The table lists the ionisation energy and minimum direct gap of 11 films with (10-11) faces. All values were calculated with PBEsol in Quantum ESPRESSO.

\begin{tabular}{lrrrr}
\hline
crystal & crystal structure & film & ionisation energy (eV) & minimum direct gap (eV) \\
\hline
La2O3(10-11) & P-3m1 & 11.8 Å & 2.2 & 1.146 \\
Li2SnN2(10-11) & P-3m1 & 5.0 Å & 3.1 & 1.140 \\
C(10-11) & R-3 & 13.4 Å, H-capped & 3.8 & 4.105 \\
SrCd2As2(10-11) & P-3m1 & 3.4 Å & 4.0 & 0.766 \\
BaCd2Sb2(10-11) & P-3m1 & 3.7 Å & 4.0 & 1.025 \\
Si(10-11) & P6\_3/mmc & 10.3 Å, H-capped & 4.6 & 1.058 \\
TeS2(10-11) & – & 10 Å, S at the surface & 5.4 & 0.547 \\
B6As(10-11) & R-3m & 9.7 Å & 5.5 & 0.272 \\
MgGeO3(10-11) & R-3 & 8.2 Å & 5.9 & 2.343 \\
NaNbO3(10-11) & R-3 & 17.7 Å & 6.6 & 3.986 \\
AlGaO3(10-11) & R-3 & 12.1 Å & 7.1 & 2.738 \\
\hline
\end{tabular}

In this table, knowing the minimum direct gap of a crystal tells us little about its ionisation energy. The 4 crystals that contain oxygen have a mean minimum direct gap of 2.553 eV. The others have a mean of 1.273 eV.